Set out below are the transverse speed of sound, Young's modulus, longitudinal speed of sound and volume per atom of 9 elemental crystals. Every value was calculated with SIESTA, using AM05.

```json
[
  {"crystal": "Te (P3_221)", "transverse speed of sound (km/s)": 1.798, "Young's modulus (GPa)": 50.32, "longitudinal speed of sound (km/s)": 3.0, "volume per atom (Å³)": 33.341},
  {"crystal": "Hf (fcc)", "transverse speed of sound (km/s)": 1.839, "Young's modulus (GPa)": 123.05, "longitudinal speed of sound (km/s)": 3.6, "volume per atom (Å³)": 21.516},
  {"crystal": "Sn (diamond)", "transverse speed of sound (km/s)": 2.030, "Young's modulus (GPa)": 57.66, "longitudinal speed of sound (km/s)": 3.6, "volume per atom (Å³)": 35.651},
  {"crystal": "Ti (hcp)", "transverse speed of sound (km/s)": 2.984, "Young's modulus (GPa)": 112.62, "longitudinal speed of sound (km/s)": 6.1, "volume per atom (Å³)": 16.863},
  {"crystal": "Co (fcc)", "transverse speed of sound (km/s)": 3.427, "Young's modulus (GPa)": 286.90, "longitudinal speed of sound (km/s)": 6.4, "volume per atom (Å³)": 10.382},
  {"crystal": "Al (fcc)", "transverse speed of sound (km/s)": 3.863, "Young's modulus (GPa)": 109.66, "longitudinal speed of sound (km/s)": 7.3, "volume per atom (Å³)": 15.818},
  {"crystal": "Si (I4_1/amd)", "transverse speed of sound (km/s)": 4.102, "Young's modulus (GPa)": 136.76, "longitudinal speed of sound (km/s)": 7.7, "volume per atom (Å³)": 14.958},
  {"crystal": "Si (Cmcm)", "transverse speed of sound (km/s)": 4.709, "Young's modulus (GPa)": 119.22, "longitudinal speed of sound (km/s)": 8.2, "volume per atom (Å³)": 21.794},
  {"crystal": "C (diamond)", "transverse speed of sound (km/s)": 12.108, "Young's modulus (GPa)": 1111.53, "longitudinal speed of sound (km/s)": 17.9, "volume per atom (Å³)": 5.655}
]
```

The volume per atom is largest for Sn, with 35.651 Å³, and smallest for C, with 5.655 Å³. On the whole, crystals with a higher Young's modulus have a smaller volume per atom, though the tendency is not without exceptions. The tendency does not hold for Hf and Al. Although the Young's modulus of Hf is higher (123.05 GPa as against 109.66 GPa), its volume per atom of 21.516 Å³ is larger than the 15.818 Å³ of Al.